### Basal-plane product of resistivity and mean free path and maximum atomic spin moment of crystals of three elements

The table lists the basal-plane product of resistivity and mean free path and maximum atomic spin moment of 11 crystals of three elements, calculated with PBEsol in VASP.

```
crystal           basal-plane product of resistivity and mean free path (×10⁻¹⁶ Ω m²)  max. spin moment of an atom (μB)
ZrTiN2 (P-6m2)                                                                  22.96                               0.3
ZrVGe2 (P4/mmm)                                                                 16.91                               0.6
KCo2Se2 (I4/mmm)                                                                12.51                               0.8
Al2CoNi (R3m)                                                                    8.12                               1.0
CoNiCu2 (P4mm)                                                                   7.44                               1.6
CoCuPt2 (I-4m2)                                                                  7.54                               1.8
CoNiPt2 (R-3m)                                                                   4.80                               1.9
FeNiMo (P3m1)                                                                    5.00                               2.3
FeCo2Pd (P-6m2)                                                                  7.59                               2.4
FeCoPd (I4mm)                                                                    7.00                               2.8
FeCo2Pd (P4/mmm)                                                                 7.23                               2.8
```

Crystals with a larger basal-plane product of resistivity and mean free path mostly have a smaller maximum atomic spin moment. FeCo2Pd (P4/mmm) is an exception: its basal-plane product of resistivity and mean free path is larger than that of CoNiPt2 (7.23 ×10⁻¹⁶ Ω m² against 4.80 ×10⁻¹⁶ Ω m²), yet its maximum atomic spin moment is larger (2.8 μB against 1.9 μB). The basal-plane product of resistivity and mean free path is largest for ZrTiN2 and smallest for CoNiPt2, at 22.96 ×10⁻¹⁶ Ω m² and 4.80 ×10⁻¹⁶ Ω m². The basal-plane product of resistivity and mean free path averages 7.78 ×10⁻¹⁶ Ω m² among the 8 crystals that contain cobalt and 14.96 ×10⁻¹⁶ Ω m² among the others.